Values of lattice thermal conductivity at 300 K, formation energy and density were calculated for 12 crystals that contain fluorine using PBEsol in GPAW 26.7.0 and are tabulated here.

| crystal | structure | lattice thermal conductivity at 300 K (W/(m K)) | formation energy (eV/atom) | density (g/cm³) |
|---|---|---|---|---|
| CaF2 | Pnnm | 8.15 | −3.874 | 2.747 |
| MgF2 | rutile | 19.85 | −3.525 | 3.135 |
| CsCaF3 | cubic perovskite | 2.41 | −3.472 | 4.201 |
| KMgF3 | cubic perovskite | 6.03 | −3.289 | 3.166 |
| RbMgF3 | cubic perovskite | 4.95 | −3.260 | 4.129 |
| CsMgF3 | cubic perovskite | 3.64 | −3.201 | 4.866 |
| Rb2NaAlF6 | Fm-3m | 2.17 | −3.175 | 3.895 |
| Cs2NaInF6 | Fm-3m | 1.07 | −2.757 | 4.925 |
| KF | rock salt | 5.77 | −2.712 | 2.592 |
| NaF | rock salt | 15.46 | −2.698 | 2.806 |
| CaHgF4 | P4/mmm | 2.64 | −2.695 | 6.343 |
| CdF2 | fluorite | 3.77 | −2.156 | 6.428 |

Ranked by density, the crystals largely fall in the reverse order in lattice thermal conductivity at 300 K, but the match is not exact. One exception is CdF2 compared with Rb2NaAlF6. Its density of 6.428 g/cm³ exceeds the 3.895 g/cm³ of Rb2NaAlF6, while its lattice thermal conductivity at 300 K of 3.77 W/(m K) is higher than the 2.17 W/(m K) of Rb2NaAlF6. For MgF2 and KMgF3, the density hardly differs (3.135 g/cm³ against 3.166 g/cm³), whereas the lattice thermal conductivity at 300 K differs markedly (19.85 W/(m K) against 6.03 W/(m K)). Replacing one element by the next heavier one in its group lowers the lattice thermal conductivity at 300 K at every step: KMgF3 6.03 W/(m K), RbMgF3 4.95 W/(m K), CsMgF3 3.64 W/(m K). MgF2 shows the highest lattice thermal conductivity at 300 K in the table (19.85 W/(m K)). The lowest lattice thermal conductivity at 300 K belongs to Cs2NaInF6 (1.07 W/(m K)).